Using GPAW at the r2SCAN level, I obtained the density and volume per atom of 11 crystals that contain bromine, as listed below.

```
crystal	structure	density (g/cm³)	volume per atom (Å³)
Au2BrCl	P3m1	8.2	25.66
TlHgBr3	cubic perovskite	6.3	33.96
CuAgBr2	P4/mmm	6.2	22.09
NaHgBr3	cubic perovskite	4.5	34.16
Cs2SnI4BrCl	I4mm	4.3	42.74
Sr3AsBr3	Pm-3m	3.9	35.00
K2SeBr6	Fm-3m	3.7	31.96
Cs3ScBr6	Fm-3m	3.5	43.53
KBrO3	R3m	3.3	16.94
Li4Br3Cl	Pm-3m	3.2	19.79
K3BrO	Pm-3m	2.5	27.93
```

The density ranges from 2.5 g/cm³ for K3BrO up to 8.2 g/cm³ for Au2BrCl. No clear tendency links the density to the volume per atom among these crystals.

Density follows from two numbers: the mean atomic mass and the volume per atom. Taking u and Å³ as units, the factor 1.6605 converts the ratio to g/cm³. Split into two groups, the table gives a mean density of 3.2 g/cm³ for the 3 crystals that contain potassium and 5.0 g/cm³ for all others.